Outward shift of the neighbours, maximum shift of a host atom and defect formation energy across point defects in crystals that contain arsenic

Below are calculated values of the outward shift of the neighbours, maximum shift of a host atom and defect formation energy for 19 point defects in crystals that contain arsenic. The method throughout was PET-OMAD-S, run in UPET.

```
crystal     crystal structure                                                                 defect  mean outward shift of neighbours (Å)  max. shift of a host atom (Å)  defect formation energy (eV)
Ga3InAs4                 Amm2                                           In vacancy, cell of 31 atoms                                -0.419                          0.523                         2.617
GaInSbAs                 Pmm2                                           Ga vacancy, cell of 31 atoms                                -0.361                          0.530                         2.004
B3AsN2                   P3m1                                           As vacancy, cell of 53 atoms                                -0.357                          0.566                        -3.204
In3SbAs2                I-4m2                                           As vacancy, cell of 29 atoms                                -0.345                          0.473                         2.291
Sn4As3                   R-3m                             As vacancy (site 1 of 2), cell of 27 atoms                                -0.214                          0.383                         0.850
Ga3AlAs4                 I222  Al vacancy, +0.5% biaxial strain in the (100) plane, cell of 31 atoms                                -0.212                          0.217                         3.345
Al6Sb2AsP3                 C2                                    As-on-Sb antisite, cell of 36 atoms                                -0.139                          0.150                        -0.793
Al4Sb2AsP                  Pm                                            P vacancy, cell of 31 atoms                                -0.085                          0.916                         3.415
Ga3InAsP3                P3m1                                     P-on-As antisite, cell of 32 atoms                                -0.061                          0.075                        -0.152
Mg4PbAs2P2             P4/mmm                                    Mg-on-Pb antisite, cell of 36 atoms                                -0.055                          0.192                        -0.574
NiAs                NiAs type                                           Ni vacancy, cell of 31 atoms                                -0.054                          0.144                         0.236
BaAg2As2               I4/mmm                                           Ba vacancy, cell of 24 atoms                                -0.040                          0.112                         3.485
AlGeAsSe               P4/mmm                                    As-on-Ge antisite, cell of 32 atoms                                -0.007                          0.015                         0.492
KZn4As3                P4/mmm                                            K vacancy, cell of 31 atoms                                -0.003                          0.161                         1.961
RbCd4As3                 R-3m                      Cd-on-As antisite (8-fold site), cell of 32 atoms                                -0.001                          0.068                         0.923
NbSiAs                 P4/nmm                                           As vacancy, cell of 23 atoms                                 0.000                          0.048                         2.300
ScAlAsP                Pmn2_1                                    As-on-Al antisite, cell of 32 atoms                                 0.051                          0.140                         1.398
Y8SbAs3Te4               R-3m                                    Sb-on-As antisite, cell of 32 atoms                                 0.118                          0.122                         0.925
AlBSbAs                  Pmm2                                    Sb-on-As antisite, cell of 32 atoms                                 0.143                          0.158                         0.587
```

- Maximum shift of a host atom and outward shift of the neighbours broadly run against each other here: a larger maximum shift of a host atom usually comes with a smaller outward shift of the neighbours.
- The Sb-on-As antisite in AlBSbAs goes against this: its maximum shift of a host atom is larger than that of the P-on-As antisite in Ga3InAsP3 (0.158 Å against 0.075 Å), yet its outward shift of the neighbours is larger (0.143 Å against -0.061 Å).
- Of the crystals listed, 4 contain indium. Their mean outward shift of the neighbours is -0.296 Å, whilst the others come to -0.057 Å.
- Outward shift of the neighbours runs from -0.419 Å for the In vacancy in Ga3InAs4 up to 0.143 Å for the Sb-on-As antisite in AlBSbAs.

All defects are taken as neutral. Defect energies refer to exchange of atoms with the pure elements.